Shear modulus and Poisson's ratio of crystals of three elements

For 8 crystals of three elements, the shear modulus and Poisson's ratio below were calculated with MACE-MPA-0 in MACE.

| crystal | structure | shear modulus (GPa) | Poisson's ratio |
|---|---|---|---|
| Zr2VN3 | Immm | 113 | 0.2829 |
| HfPbO3 | cubic perovskite | 87 | 0.2849 |
| ZrTi5O6 | P-62m | 62 | 0.3411 |
| HfVN2 | P3m1 | 116 | 0.2936 |
| Ba3AlO5 | I4/mcm | 17 | 0.3850 |
| Ir8Si7Ge | Cm | 90 | 0.2983 |
| Mg3Ge2O7 | Cmc2_1 | 91 | 0.2674 |
| Co2NiAg | P4/mmm | 72 | 0.3091 |

As a rule, a higher shear modulus goes with a lower Poisson's ratio in this table. Compare HfVN2 and Mg3Ge2O7: the shear modulus is 116 GPa against 91 GPa, the Poisson's ratio 0.2936 against 0.2674, so HfVN2 combines a higher shear modulus with a Poisson's ratio that is higher. HfVN2 has the highest shear modulus in the table (116 GPa), and Ba3AlO5 has the lowest (17 GPa).